**Lattice parameter c and volume per atom across crystals of the NiAs type**

The table lists the lattice parameter c and volume per atom of 16 crystals of the NiAs type, all calculated with optB88-vdW in SIESTA 5.4.2.

<table>
<tr><th>crystal</th><th>c (Å)</th><th>volume per atom (Å³)</th></tr>
<tr><td>HgTe</td><td>7.33</td><td>29.35</td></tr>
<tr><td>SrO</td><td>6.22</td><td>17.08</td></tr>
<tr><td>ZrN</td><td>5.53</td><td>12.23</td></tr>
<tr><td>GeTe</td><td>7.44</td><td>29.03</td></tr>
<tr><td>PbTe</td><td>8.05</td><td>36.36</td></tr>
<tr><td>ScSe</td><td>6.64</td><td>20.98</td></tr>
<tr><td>ScS</td><td>6.40</td><td>18.16</td></tr>
<tr><td>NbN</td><td>5.61</td><td>10.87</td></tr>
<tr><td>NaSb</td><td>5.69</td><td>29.38</td></tr>
<tr><td>ZnSe</td><td>6.24</td><td>20.00</td></tr>
<tr><td>NiBi</td><td>5.24</td><td>19.95</td></tr>
<tr><td>MoN</td><td>5.71</td><td>10.20</td></tr>
<tr><td>NiSn</td><td>5.07</td><td>17.53</td></tr>
<tr><td>ScTe</td><td>6.90</td><td>25.97</td></tr>
<tr><td>KS</td><td>9.19</td><td>28.48</td></tr>
<tr><td>BaO</td><td>6.65</td><td>20.84</td></tr>
</table>

As the lattice parameter c grows, the volume per atom tends to grow with it, though not in every case. Compare BaO and NaSb: the lattice parameter c is 6.65 Å for BaO and 5.69 Å for NaSb, while the volume per atom is 20.84 Å³ and 29.38 Å³. Against the tendency, the volume per atom of BaO is smaller. A further exception is MoN: its lattice parameter c of 5.71 Å is larger than the 5.24 Å of NiBi, yet its volume per atom (10.20 Å³) is smaller than that of NiBi (19.95 Å³). Among the 3 crystals that contain nitrogen, the volume per atom averages 11.10 Å³. Outside this group the average is 24.09 Å³.